## Minimum direct gap and maximum atomic spin moment calculated for crystals of space group P4/nmm

The 6 crystals of space group P4/nmm in the table below were treated with PBE in GPAW, and their calculated minimum direct gap and maximum atomic spin moment are listed. The column for mean atomic mass requires no calculation, since it is fixed by the formula of each crystal.

```
crystal  minimum direct gap (eV)  mean atomic mass (u)  max. spin moment of an atom (μB)
RbMnBi                      0.45                 116.5                             3.879
CsMnBi                      0.54                 132.3                             3.893
NaMnBi                      0.51                  95.6                             3.714
KMnBi                       0.56                 101.0                             3.843
BaMnSbF                     0.73                  83.3                             3.668
NaMnAs                      0.52                  50.9                             3.429
```

The largest minimum direct gap in the table is that of BaMnSbF (0.73 eV), and the smallest is that of RbMnBi (0.45 eV). For the crystals in the table, the mean atomic mass and the minimum direct gap appear to be unrelated. In the series NaMnBi 0.51 eV, KMnBi 0.56 eV, RbMnBi 0.45 eV, CsMnBi 0.54 eV, in which a single element is replaced by the next one down its group, the minimum direct gap does not change monotonically.